**Mean nearest-neighbour distance and effective hole mass of single layers**

The table lists the mean nearest-neighbour distance and effective hole mass of 11 single layers. All values were calculated with PBE+D3(BJ) in VASP.

```json
[
  {"crystal": "BiSbI6", "mean nearest-neighbour distance (Å)": 3.0444, "hole mass (mₑ)": 1.667},
  {"crystal": "WMoSe4", "mean nearest-neighbour distance (Å)": 2.5340, "hole mass (mₑ)": 0.540},
  {"crystal": "LaScTe3", "mean nearest-neighbour distance (Å)": 2.8768, "hole mass (mₑ)": 0.579},
  {"crystal": "Sc2Te3", "mean nearest-neighbour distance (Å)": 2.8641, "hole mass (mₑ)": 0.160},
  {"crystal": "Sn3SeS5", "mean nearest-neighbour distance (Å)": 2.5958, "hole mass (mₑ)": 0.444},
  {"crystal": "MgSn3O4", "mean nearest-neighbour distance (Å)": 2.1107, "hole mass (mₑ)": 3.078},
  {"crystal": "SnS2", "mean nearest-neighbour distance (Å)": 2.5833, "hole mass (mₑ)": 0.461},
  {"crystal": "Bi2SeS2", "mean nearest-neighbour distance (Å)": 2.7938, "hole mass (mₑ)": 0.694},
  {"crystal": "W2TeS3", "mean nearest-neighbour distance (Å)": 2.4589, "hole mass (mₑ)": 0.521},
  {"crystal": "HfSn2Se6", "mean nearest-neighbour distance (Å)": 2.7016, "hole mass (mₑ)": 0.276},
  {"crystal": "W3TeS5", "mean nearest-neighbour distance (Å)": 2.4410, "hole mass (mₑ)": 0.487}
]
```

Is the mean nearest-neighbour distance related to the effective hole mass here? The table shows no clear link.